## Degrees of spin polarisation near the Fermi level of crystals of four elements

We report here the degrees of spin polarisation near the Fermi level of 14 crystals of four elements, as calculated at the RPBE level in SIESTA. Prior to these calculations, all structures were relaxed with PBE. Mean atomic masses were computed from the chemical formulae and do not depend on the calculations.

| crystal | structure | mean atomic mass (u) | degree of spin polarisation (%) |
|---|---|---|---|
| FeNiGe2O6 | R-3 | 36 | 100.0 |
| Cu2GeSnO6 | R3 | 41 | 99.8 |
| LaYFe2O6 | P4/mmm | 44 | 54.0 |
| Sr2ZrRuO6 | P4/mmm | 46 | 62.1 |
| Al4Fe2CoRh | P4/mmm | 48 | 66.9 |
| Al4CoCu2Rh | P4/mmm | 50 | 18.6 |
| La2AlRuO6 | C2/m | 50 | 94.4 |
| BaSrV2S6 | P-6m2 | 52 | 79.2 |
| La2Mn2N3Cl3 | P-6m2 | 54 | 6.2 |
| HfCoNiSi2 | I-4m2 | 70 | 2.6 |
| Co2PbCO | Fmmm | 71 | 3.4 |
| Fe2Co4SiPb | R-3m | 73 | 30.7 |
| Co2PdRuGe4 | Pm | 77 | 13.2 |
| Al4CoRhIr2 | P4/mmm | 82 | 39.0 |

In general, the degree of spin polarisation near the Fermi level tends to be lower where the mean atomic mass is higher. The comparison of Al4CoRhIr2 with La2Mn2N3Cl3 runs counter to this trend. Although Al4CoRhIr2 has the higher mean atomic mass of the two (82 u against 54 u), its degree of spin polarisation near the Fermi level is higher (39.0 % against 6.2 %). Crystals that contain cobalt, of which there are 7, show a mean degree of spin polarisation near the Fermi level of 24.9 %, against 70.8 % for the rest of the table. Values of the degree of spin polarisation near the Fermi level range from 2.6 % for HfCoNiSi2 to 100.0 % for FeNiGe2O6.